## Crystals that contain germanium: minimum direct gap and volume per atom

For 10 crystals that contain germanium we ran r2SCAN calculations in the unnamed plane-wave code. The table shows the resulting minimum direct gap and volume per atom. Unlike the other columns, the mean atomic mass is taken from the formula and not from the calculations.

<table>
<tr><th>crystal</th><th>structure</th><th>minimum direct gap (eV)</th><th>mean atomic mass (u)</th><th>volume per atom (Å³)</th></tr>
<tr><td>SiGe15</td><td>P3m1</td><td>0.147</td><td>69.8</td><td>22.6</td></tr>
<tr><td>SiGe13</td><td>R3m</td><td>0.473</td><td>69.4</td><td>22.6</td></tr>
<tr><td>Mg4SiGe</td><td>P4/mmm</td><td>0.426</td><td>33.0</td><td>21.4</td></tr>
<tr><td>Hf4PdPt3Ge4</td><td>P-43m</td><td>1.006</td><td>141.3</td><td>19.2</td></tr>
<tr><td>HfNiGe</td><td>half-Heusler</td><td>1.545</td><td>103.3</td><td>16.4</td></tr>
<tr><td>Ge5SnN8</td><td>Pm</td><td>2.057</td><td>42.4</td><td>13.0</td></tr>
<tr><td>Si2GeO6</td><td>C2</td><td>5.743</td><td>25.0</td><td>12.9</td></tr>
<tr><td>Zn2Cd2GePbO8</td><td>Pmm2</td><td>0.726</td><td>54.5</td><td>12.6</td></tr>
<tr><td>Ge2SiN4</td><td>Pm</td><td>3.439</td><td>32.8</td><td>11.6</td></tr>
<tr><td>Ge2Sn3O10</td><td>Cmmm</td><td>1.821</td><td>44.1</td><td>10.9</td></tr>
</table>

On the whole, a larger minimum direct gap goes with a smaller volume per atom in this table. Expect some exceptions. The tendency does not hold for Si2GeO6 and Ge2Sn3O10. The minimum direct gap of Si2GeO6 is 5.743 eV and that of Ge2Sn3O10 is 1.821 eV, but the volume per atom of Si2GeO6 (12.9 Å³) is larger than that of Ge2Sn3O10 (10.9 Å³). Among these crystals, Si2GeO6 has the largest minimum direct gap (5.743 eV) and SiGe15 the smallest (0.147 eV).